# Calculated change in volume per atom, substitution energy, maximum gap near the Fermi level and distance to the site's neighbours of indium-doped crystals that contain carbon

The table lists the change in volume per atom, substitution energy, maximum gap near the Fermi level and distance to the site's neighbours of 6 indium-doped crystals that contain carbon, calculated with PBE in GPAW 26.7.0.

| crystal | crystal structure | defect | change in volume (%) | substitution energy (eV) | max. gap near the Fermi level (eV) | mean distance to neighbours (Å) |
|---|---|---|---|---|---|---|
| SiSnC2 | R3m | In-doped, cell of 28 atoms | 2.76 | 2.3 | 1.27 | 2.255 |
| Si5SnC6 | P3m1 | In-doped, cell of 36 atoms | 2.28 | 3.2 | 1.32 | 2.188 |
| Si5GeSnC5 | R3 | In-doped, cell of 24 atoms | 3.65 | 3.3 | 1.01 | 2.172 |
| GeSiC2 | P-4m2 | In-doped, cell of 32 atoms | 2.04 | 2.7 | 1.37 | 2.164 |
| SiC | I-4m2 | In-doped, +0.5% biaxial strain in the (001) plane, cell of 32 atoms | 1.82 | 4.2 | 1.29 | 2.147 |
| Si4SnC5 | P3m1 | In-doped, cell of 40 atoms | -0.18 | 0.7 | 0.85 | 2.143 |

The largest change in volume per atom belongs to In-doped Si5GeSnC5, at 3.65 %, and the smallest change in volume per atom to In-doped Si4SnC5, at -0.18 %. As a tendency, the change in volume per atom is larger where the distance to the site's neighbours is larger. In-doped SiSnC2 and In-doped Si5GeSnC5 go against it. Although the distance to the site's neighbours of In-doped SiSnC2 (2.255 Å) is larger than that of In-doped Si5GeSnC5 (2.172 Å), its change in volume per atom (2.76 %) is smaller than the 3.65 % of In-doped Si5GeSnC5. In-doped SiC and In-doped Si4SnC5 have nearly the same distance to the site's neighbours (2.147 Å and 2.143 Å), but their change in volume per atom differs clearly: 1.82 % against -0.18 %.